Using PBE in CP2K 2026.2, we calculated the formation energy, density and mean nearest-neighbour distance of 17 crystals that contain molybdenum, which the table below summarizes.

```
crystal,structure,formation energy (eV/atom),density (g/cm³),mean nearest-neighbour distance (Å)
W3MoS12,P4/mmm,-0.08,4.2,2.3298
WMoO6,C2/m,-2.01,5.7,1.9059
W3MoO12,P4,-2.14,6.3,1.8198
BaSrMo2O6,P4/mmm,-2.39,6.4,2.1823
MoPbO4,I4_1/a,-1.82,6.5,1.9424
Ti2MnMo,P2/m,-0.05,7.0,2.5664
VMo3Si4Ge4,Imm2,-0.23,7.1,2.6246
CrMoC2,P4/mmm,0.10,7.3,2.1162
MoSb2,Pnnm,0.29,7.6,2.7450
VMoN2,P-3m1,-0.83,7.7,2.1114
Ti2V2WMo,C2/m,0.00,8.2,2.6992
Ta2Mo2Si5Ge3,Amm2,-0.27,8.5,2.6705
TiMo3,P4/mmm,-0.10,8.9,2.7329
TaMo5N6,C2/m,-0.57,10.1,2.1699
NbWMo2,Heusler,-0.10,11.9,2.7728
Ta2W3MoB2P2,Pm,-0.35,13.6,2.2777
W3Mo2,C2/m,0.00,15.5,2.7421
```

Where the formation energy is higher, the mean nearest-neighbour distance is usually larger too. The trend does not hold for CrMoC2 and Ta2Mo2Si5Ge3. Although the formation energy of CrMoC2 is higher (0.10 eV/atom compared with -0.27 eV/atom), its mean nearest-neighbour distance is smaller, at 2.1162 Å against 2.6705 Å. Ti2V2WMo and NbWMo2 likewise do not follow the tendency. The formation energy is higher for Ti2V2WMo (0.00 eV/atom) than for NbWMo2 (-0.10 eV/atom), whereas the mean nearest-neighbour distance is smaller for Ti2V2WMo (2.6992 Å) than for NbWMo2 (2.7728 Å). The mean nearest-neighbour distance spans from 1.8198 Å for W3MoO12 to 2.7728 Å for NbWMo2.